# Calculated minimum direct gap and c/a ratio of crystals that contain boron

For 8 crystals that contain boron, the table gives minimum direct gap and c/a ratio as calculated with PBEsol in the unnamed plane-wave code.

```
crystal  structure  minimum direct gap (eV)    c/a
B6P           R-3m                      2.4  1.975
BAs       P4_2/mnm                      1.1  0.576
BAs       wurtzite                      2.2  1.656
BAs         P6_422                      2.1  2.159
Al3BC     P6_3/mmc                      1.6  3.300
B6As          R-3m                      2.6  1.934
BN        P6_3/mmc                      4.5  2.564
BN        P4_2/mnm                      5.7  0.577
```

Here the minimum direct gap says little about the c/a ratio. Al3BC has the largest c/a ratio, 3.300, and BAs (P4_2/mnm) the smallest, 0.576.